Crystals that contain yttrium: band gap and volume per atom

What follows is a table of band gap and volume per atom for 6 crystals that contain yttrium, computed with r2SCAN in GPAW. Only the mean atomic mass is not a calculated value here. It is taken from the formula of each crystal.

| crystal | structure | band gap (eV) | mean atomic mass (u) | volume per atom (Å³) |
|---|---|---|---|---|
| YCl3 | ReO3 type | 4.509 | 48.81 | 36.28 |
| NaYS2 | R-3m | 2.717 | 44.00 | 22.62 |
| YPt2 | cubic Laves | 0.000 | 159.69 | 18.70 |
| Y3InP2N2 | P4/mmm | 0.000 | 58.94 | 18.67 |
| Y3InPN3 | P4/mmm | 0.000 | 56.82 | 16.48 |
| Y2C3 | I-43d | 0.000 | 42.77 | 13.98 |

The band gap and the volume per atom mostly move together in this table, with a larger band gap usually meaning a larger volume per atom. The volume per atom ranges from 13.98 Å³ for Y2C3 up to 36.28 Å³ for YCl3.